**Density, volume per atom and formation energy of crystals that contain tin**

We use SIESTA with PBE to calculate the density, volume per atom and formation energy of 13 crystals that contain tin. The table shows the results. The mean atomic mass does not come from the calculations. It follows directly from the chemical formula.

```
crystal      structure  density (g/cm³)  volume per atom (Å³)  formation energy (eV/atom)  mean atomic mass (u)
InAuPd3Sn         P3m1           11.679                  17.8                      -0.439                   125
InCuAuSn          P3m1            9.692                  21.2                      -0.058                   124
NiAuSn2             R3            9.897                  20.7                      -0.082                   123
La3Rh3SnSb2       Amm2            8.514                  23.6                      -0.921                   121
InAg9AuSn         P4mm           10.253                  18.9                      -0.023                   117
InCu2AuSn2        I4mm            9.231                  20.3                       0.040                   113
Ni6Sn2BiSb        Pmm2            9.396                  16.3                       0.078                    92
AuSn2BiO6         Pmm2            8.447                  14.5                      -0.944                    74
NbV5Sn2          P-4m2            7.553                  16.1                      -0.044                    73
TiSnS4            Imma            3.573                  22.8                      -0.820                    49
Zn2SnO4           Pbam            6.106                  12.2                      -1.490                    45
Cu4SiSnO8         P2/m            5.909                  10.6                      -1.107                    38
Si5GeSnC5           Cm            4.118                  13.2                       0.291                    33
```

Of all the crystals here, La3Rh3SnSb2 shows the largest volume per atom, at 23.6 Å³, while Cu4SiSnO8 shows the smallest volume per atom, at 10.6 Å³. Crystals with a larger volume per atom tend to have a higher mean atomic mass as well. Compared with InAuPd3Sn, TiSnS4 goes against the trend. It has a larger volume per atom, 22.8 Å³ instead of 17.8 Å³, and still its mean atomic mass of 49 u is lower than the 125 u of InAuPd3Sn.

These calculations cannot tell whether every crystal here can actually be made. Some exist only on paper.